**Band gaps for crystals that contain sodium**

Calculations with HSE06 in VASP provided the band gaps for the 7 crystals that contain sodium in the following table. The crystal structures were relaxed with PBE+D3(BJ) before these calculations. From the formula alone follows the mean atomic mass, so this column is not a calculated result.

```
crystal,band gap (eV),mean atomic mass (u)
NaLiH8C6N6O8 (P1),6.0,10.74
NaInBr4 (P3m1),0.5,76.24
NaNbSb2O6 (P4mm),1.5,45.54
NaBiO2 (P4mm),2.0,65.99
NaBH4O4 (P2_1/c),7.0,10.18
Na2Al2Se3S (P3m1),0.7,46.11
NaH4C3N3O4 (P-1),6.1,11.27
```

In general, a higher mean atomic mass goes with a smaller band gap in this table, though not in every case. For NaBiO2 and NaNbSb2O6, the tendency is reversed. Although NaBiO2 has the higher mean atomic mass (65.99 u against 45.54 u), its band gap of 2.0 eV is larger than that of NaNbSb2O6, 1.5 eV. At 7.0 eV, the band gap of NaBH4O4 is the largest in the table, while NaInBr4 has the smallest, 0.5 eV. Averaged over the 3 crystals that contain hydrogen, the band gap is 6.4 eV, compared with 1.2 eV for the rest.